Below are band gap and effective electron mass of 16 crystals of four elements, calculated with SCAN using VASP. Geometries come from an earlier relaxation with PBE.

```
crystal     structure  band gap (eV)  electron mass (mₑ)
Si4GeSnO12         C2          4.185               0.602
BaCaHf2O6        P4mm          3.910               0.567
Sr2ScTaO6        C2/m          3.821               0.697
AlInN2O8           C2          3.693               0.623
BaHf2SnO6      P4/mmm          3.454               0.848
Sc2GaInO6          Cm          3.336               0.399
Cs4PdPtF12       R-3m          2.183               7.089
Na4PdPtF12       R-3m          2.090               2.764
Al3Ga2InN6         Cm          2.076               0.224
LaHf2AgO6      P4/mmm          1.990               0.469
Sc2GaInN4        Pmm2          1.969               0.423
BeCd2HgS4          Pm          1.294               0.168
K4AgAuSb2        C2/m          1.271               0.366
AlGaIn2S6          R3          1.156               0.119
CaMgSO           Pmmm          0.904               0.293
BeCd2HgSe4         Pm          0.738               0.092
```

Cs4PdPtF12 has the largest effective electron mass (7.089 mₑ), BeCd2HgSe4 the smallest (0.092 mₑ). Crystals with a larger band gap mostly have a larger effective electron mass too. One exception is Si4GeSnO12. Its band gap is larger than that of Cs4PdPtF12 (4.185 eV vs 2.183 eV), but its effective electron mass is smaller (0.602 mₑ vs 7.089 mₑ).